Table of mean nearest-neighbour distance, formation energy and density for crystals that contain antimony

Listed below are 10 crystals that contain antimony with their mean nearest-neighbour distance, formation energy and density, as obtained from LDA calculations in SIESTA.

```
crystal            mean nearest-neighbour distance (Å)  formation energy (eV/atom)  density (g/cm³)
Ag5Au3Sb4 (Pmm2)                                 2.895                        0.10             11.6
MgZnSbI (P3m1)                                   2.640                       −0.30              4.4
BiSbTe3 (Immm)                                   3.105                       −0.05              7.5
GaAlSb2 (P3m1)                                   2.641                       −0.14              5.0
Be2SbI (P3m1)                                    2.390                        0.12              4.7
BiSbBr2O2 (Imma)                                 2.536                       −1.46              7.5
Al2SbAs (P3m1)                                   2.517                       −0.28              4.1
CdSb4 (P2_1/c)                                   2.850                        0.11              6.5
Ga4BiSb3 (P-43m)                                 2.650                       −0.08              6.1
Ga4InSb3As2 (R3m)                                2.559                       −0.14              5.6
```

A tendency is seen for the mean nearest-neighbour distance to be larger where the density is higher. Against this tendency, the mean nearest-neighbour distance of BiSbBr2O2 (2.536 Å) is smaller than that of GaAlSb2 (2.641 Å), even though the density of BiSbBr2O2 (7.5 g/cm³) is higher than that of GaAlSb2 (5.0 g/cm³). Among the listed crystals, the mean nearest-neighbour distance of BiSbTe3 is largest and that of Be2SbI is smallest, with 3.105 Å and 2.390 Å respectively.